## Crystals that contain fluorine: minimum direct gaps

The table lists minimum direct gaps for 16 crystals that contain fluorine, calculated with rSCAN in GPAW. Mean atomic masses are taken from the formulas, not from the calculations.

| crystal | structure | minimum direct gap (eV) | mean atomic mass (u) |
|---|---|---|---|
| LiF | rock salt | 10.065 | 12.97 |
| RbMgF3 | cubic perovskite | 8.488 | 33.35 |
| CaF2 | fluorite | 8.311 | 26.02 |
| RbCaF3 | cubic perovskite | 7.543 | 36.51 |
| KF | rock salt | 6.938 | 29.05 |
| NaScF4 | R-3m | 6.916 | 23.99 |
| LiScF4 | R-3m | 6.650 | 21.31 |
| KZnF3 | cubic perovskite | 6.641 | 32.29 |
| RbF | rock salt | 6.464 | 52.23 |
| RbZnF3 | cubic perovskite | 6.261 | 41.57 |
| CsCdF3 | cubic perovskite | 5.377 | 60.46 |
| PbF2 | fluorite | 4.972 | 81.73 |
| Cs2BrF | P4/mbm | 4.603 | 91.18 |
| Cs2IF | P4/mbm | 3.692 | 102.93 |
| ScAgF4 | R-3m | 2.975 | 38.14 |
| TiSnF6 | Fm-3m | 2.635 | 35.07 |

The table shows a tendency for the mean atomic mass to be lower in crystals whose minimum direct gap is larger. Against the trend, RbMgF3, although its minimum direct gap (8.488 eV) is larger than that of LiScF4 (6.650 eV), has a mean atomic mass of 33.35 u, which is higher than the 21.31 u of LiScF4. The minimum direct gap is largest for LiF (10.065 eV) and smallest for TiSnF6 (2.635 eV).